Below are 10 crystals of four elements. Their minimum direct gap and effective hole mass were calculated with GLLB-SC. The program was GPAW 26.7.0. The crystal structures were relaxed beforehand with PBE+D3(BJ). The mean atomic mass comes from the formula alone. No calculation was needed for it.

| crystal | structure | mean atomic mass (u) | minimum direct gap (eV) | hole mass (mₑ) |
|---|---|---|---|---|
| BiAsTeSe2 | R3m | 113.89 | 0.849 | 0.175 |
| TiSn2SeS5 | P3m1 | 58.28 | 0.793 | 0.242 |
| Ga2In6Se5S3 | P3m1 | 82.46 | 1.098 | 0.280 |
| GeSn3Se4S4 | P3m1 | 72.74 | 1.108 | 0.649 |
| WMoSe2S2 | Pm | 83.64 | 1.773 | 0.780 |
| Sb2IBrO2 | P4mm | 80.39 | 2.773 | 0.784 |
| SrPbAsBr | Pmm2 | 112.41 | 2.005 | 0.953 |
| MgPbBr2Cl2 | Cm | 77.04 | 5.622 | 1.132 |
| HfSn3Se6S2 | P3m1 | 89.38 | 1.563 | 1.409 |
| ZrHfSi2O8 | Amm2 | 37.82 | 6.025 | 1.563 |

- ZrHfSi2O8 has the largest effective hole mass, with 1.563 mₑ. BiAsTeSe2 has the smallest, with 0.175 mₑ.
- The effective hole mass and the minimum direct gap tend to rise together. There may be exceptions.
- Compare HfSn3Se6S2 with Sb2IBrO2. HfSn3Se6S2 has an effective hole mass of 1.409 mₑ, Sb2IBrO2 one of 0.784 mₑ. Still, HfSn3Se6S2 has a smaller minimum direct gap, with 1.563 eV against 2.773 eV.
- Split the table into two groups. The 6 crystals that contain selenium have a mean effective hole mass of 0.589 mₑ. The rest have a mean of 1.108 mₑ.